# Table: net spin moment per atom and degree of spin polarisation near the Fermi level of crystals of three elements

The table lists net spin moment per atom and degree of spin polarisation near the Fermi level for 12 crystals of three elements. All values were calculated with PBEsol in VASP. Geometry: relaxed with PBE before the calculations shown here.

\begin{tabular}{lrr}
\hline
crystal & net moment per atom (μB) & degree of spin polarisation (\%) \\
\hline
Fe2CoNi (Cmcm) & 2.0 & 65.0 \\
MnHgS2 (P3m1) & 1.2 & 37.1 \\
FeNiW6 (Pm-3) & 0.3 & 7.2 \\
RuBC (P-6m2) & 0.2 & 3.0 \\
LiFeO2 (R3m) & 1.2 & 14.3 \\
Mn2HgPb (P4/mmm) & 2.0 & 59.2 \\
Zr2CrB2 (P4/mbm) & 0.2 & 43.6 \\
Mn2AlAs (P2\_1) & 1.0 & 22.4 \\
KMn2As2 (I4/mmm) & 0.7 & 56.8 \\
Mn2ZnAl (P4/mmm) & 1.3 & 51.0 \\
Mn2HgSi (P4/mmm) & 1.2 & 45.5 \\
MnNiAs (half-Heusler) & 1.3 & 99.4 \\
\hline
\end{tabular}

- The highest degree of spin polarisation near the Fermi level in the table belongs to MnNiAs. The lowest belongs to RuBC.
- As a rule, a higher degree of spin polarisation near the Fermi level comes with a larger net spin moment per atom. The rule is not strict.
- The tendency does not hold for Zr2CrB2 and LiFeO2. The degree of spin polarisation near the Fermi level is 43.6 % for Zr2CrB2 and 14.3 % for LiFeO2. The net spin moment per atom is 0.2 μB for Zr2CrB2 and 1.2 μB for LiFeO2, so smaller for Zr2CrB2.
- KMn2As2 and MnHgS2 are another exception. The degree of spin polarisation near the Fermi level of KMn2As2 is higher, 56.8 % against 37.1 %. Yet its net spin moment per atom is smaller: 0.7 μB against 1.2 μB.
- The mean degree of spin polarisation near the Fermi level is 53.1 % for the 7 crystals that contain manganese, and 26.6 % for the others.